For this exercise we took 8 crystals of space group Pmm2 that contain oxygen and calculated their formation energy and band gap with r2SCAN+D3(BJ), using VASP 6.6.1. The results are in the table. The mean atomic mass depended only on the formula, so it was not part of the calculated results.

| crystal | formation energy (eV/atom) | band gap (eV) | mean atomic mass (u) |
|---|---|---|---|
| Cu2GeSnO6 | -1.2210 | 0.000 | 41.44 |
| MgSnO2 | -1.9616 | 1.575 | 43.75 |
| MgSn3O4 | -1.6944 | 0.572 | 55.55 |
| MgSn5O6 | -1.6044 | 0.227 | 59.49 |
| ZnCdSn2O4 | -1.1966 | 0.000 | 59.90 |
| ZnSn3O4 | -1.3584 | 0.579 | 60.69 |
| CdSn3O4 | -1.3074 | 0.000 | 66.57 |
| CdSn5O6 | -1.3479 | 0.000 | 66.83 |

The mean band gap was 0.791 eV for the 3 crystals that contain magnesium and 0.116 eV for all the others. When we sorted the crystals by band gap, the formation energy mostly went the other way: where the band gap was larger, the formation energy was usually lower. Not all crystals followed this. Compared with MgSn3O4, ZnSn3O4 had a larger band gap, 0.579 eV against 0.572 eV, and still a higher formation energy, -1.3584 eV/atom against -1.6944 eV/atom.